Listed here are 14 crystals of three elements together with their mean nearest-neighbour distance and formation energy. The calculations used rSCAN as implemented in VASP. The column of mean atomic mass is taken from the formulas alone.

```
crystal,structure,mean atomic mass (u),mean nearest-neighbour distance (Å),formation energy (eV/atom)
AlBN2,Cm,16,1.6605,-1.19
KClO3,P2_1/m,25,1.7421,-0.83
ScAlO3,R3c,24,1.9077,-3.60
Hf3Ti2O10,I4/mmm,53,2.1301,-3.53
ZrTiN2,P-6m2,42,2.1900,-1.86
MgZnSe2,P3m1,62,2.4840,-1.14
TiNiSb,half-Heusler,76,2.5578,-0.56
Al4As3P,Pm-3m,45,2.5996,-0.30
HfPtGe,half-Heusler,149,2.6537,-1.07
GeSb2S4,I-4m2,63,2.6984,-0.15
CdPbSe2,P3m1,119,2.7287,-0.57
In3Sb2As,I-4m2,110,2.7581,-0.27
AlInBi2,P3m1,140,2.8127,-0.01
LiTlCl3,Fm-3m,64,2.8879,-1.06
```

As a rule, the entries with a larger mean nearest-neighbour distance are also those with a higher formation energy. Compare LiTlCl3 with Al4As3P. LiTlCl3 has the larger mean nearest-neighbour distance, 2.8879 Å against 2.5996 Å, and still its formation energy of -1.06 eV/atom is lower than the -0.30 eV/atom of Al4As3P. The 3 crystals that contain oxygen have a mean formation energy of -2.65 eV/atom, the others one of -0.74 eV/atom. At the top of the range in formation energy stands AlInBi2 with -0.01 eV/atom. At the bottom stands ScAlO3 with -3.60 eV/atom.